# Density and lattice parameter c of crystals of space group Pmn2_1 that contain nitrogen

I calculated density and lattice parameter c for 6 crystals of space group Pmn2_1 that contain nitrogen with LDA, using VASP 6.6.1. The results are collected in the table below. The mean atomic mass is not a result of the calculations. It follows directly from the formula.

```
crystal,density (g/cm³),mean atomic mass (u),c (Å)
Al2AsN,3.962,36,4.73
TaWCN,15.607,98,5.04
NbWCN,12.112,76,5.05
GaAlN2,4.846,31,5.06
InAlN2,5.656,42,5.25
GaInN2,6.806,53,5.37
```

I see no clear relation between the mean atomic mass and the lattice parameter c in this table. I find the largest lattice parameter c for GaInN2 (5.37 Å) and the smallest for Al2AsN (4.73 Å).